These are my rev-vdW-DF2 results from VASP for 6 crystals of space group Cmcm that contain hydrogen, listing the density, volume per atom and lattice parameter c of each.

| crystal | density (g/cm³) | volume per atom (Å³) | c (Å) |
|---|---|---|---|
| CoPbH3 | 7.897 | 11.32 | 4.9561 |
| CoSbH3 | 5.671 | 10.76 | 4.8703 |
| CoSnH3 | 5.732 | 10.47 | 4.7632 |
| CoGeH3 | 4.977 | 8.98 | 4.4512 |
| GeH4 | 2.877 | 8.85 | 4.2809 |
| ZrCoH3 | 6.528 | 7.79 | 4.2770 |

In this table the volume per atom and the lattice parameter c put the crystals in the same order, without any exception. Replacing one element by the next one down its group (CoGeH3 8.98 Å³, CoSnH3 10.47 Å³, CoPbH3 11.32 Å³) raises the volume per atom every time. The volume per atom ranges from 7.79 Å³ for ZrCoH3 up to 11.32 Å³ for CoPbH3.